# Maximum atomic spin moment and maximum gap near the Fermi level for a set of point defects in crystals that contain silver

This table gives calculated values of the maximum atomic spin moment and maximum gap near the Fermi level for 7 point defects in crystals that contain silver. All values come from SCAN+rVV10 calculations run in VASP 6.6.1. Note the two steps: the structures were relaxed with r2SCAN, and the properties were calculated afterwards with a different method.

```
crystal     crystal structure                      defect  max. spin moment of an atom (μB)  max. gap near the Fermi level (eV)
AgBC4N4                 P-43m  Se-doped, cell of 40 atoms                             0.461                                 2.4
Ag2SO3                 P2_1/c  Bi-doped, cell of 48 atoms                             0.151                                 2.0
AlAgTe2                 I-42d  As-doped, cell of 32 atoms                             0.185                                 1.3
InAgO2                   R-3m  Zn-doped, cell of 28 atoms                             0.088                                 0.7
CdAg2SiS4              Pmn2_1  Ga-doped, cell of 32 atoms                             0.296                                 0.7
Ag3SeNO3                  R3c  Sn-doped, cell of 32 atoms                             0.211                                 0.5
ZnAg2SiTe4                I-4   I-doped, cell of 40 atoms                             0.199                                 0.3
```

The largest maximum atomic spin moment in the table belongs to Se-doped AgBC4N4 and the smallest maximum atomic spin moment to Zn-doped InAgO2. The maximum gap near the Fermi level and the maximum atomic spin moment vary here without any evident relation to each other. Averaged over the 3 crystals that contain oxygen, the maximum atomic spin moment comes to 0.150 μB. The other crystals average 0.285 μB.